Density and mean nearest-neighbour distance of crystals of space group P-1

I calculated the density and mean nearest-neighbour distance of 11 crystals of space group P-1 with HSE06+D3, running VASP 6.6.1, and set out the values in the table below. Unlike the other columns, the mean atomic mass requires no calculation of the kind described here, since it is fixed by the formula.

```
crystal          mean atomic mass (u)  density (g/cm³)  mean nearest-neighbour distance (Å)
BiSbS4                             76              5.2                               2.3559
ZrHfTi2S8                          52              4.1                               2.4439
HgH4C3NCl2                         30              3.4                               1.4751
PbH22C16Br6N2F2                    20              2.6                               1.3317
As2H2C9S2Cl2                       23              2.3                               1.4513
HgH14C14N2Cl2O                     15              2.2                               1.2527
PdH12C12N2Cl4                      14              2.0                               1.2935
H2C9S2N2Cl2                        16              1.9                               1.3650
P2H2C9S2Cl2                        18              1.9                               1.4364
CdH14C14N2Cl2O                     12              1.8                               1.2509
H5C5N3O                             9              1.5                               1.1437
```

By and large, mean atomic mass and mean nearest-neighbour distance move in the same direction in this table. I note an exception in BiSbS4 and ZrHfTi2S8. Although BiSbS4 has a higher mean atomic mass (76 u) than ZrHfTi2S8 (52 u), its mean nearest-neighbour distance of 2.3559 Å is smaller than the 2.4439 Å found for ZrHfTi2S8. No crystal in the table exceeds ZrHfTi2S8 in mean nearest-neighbour distance (2.4439 Å), and none falls below H5C5N3O (1.1437 Å).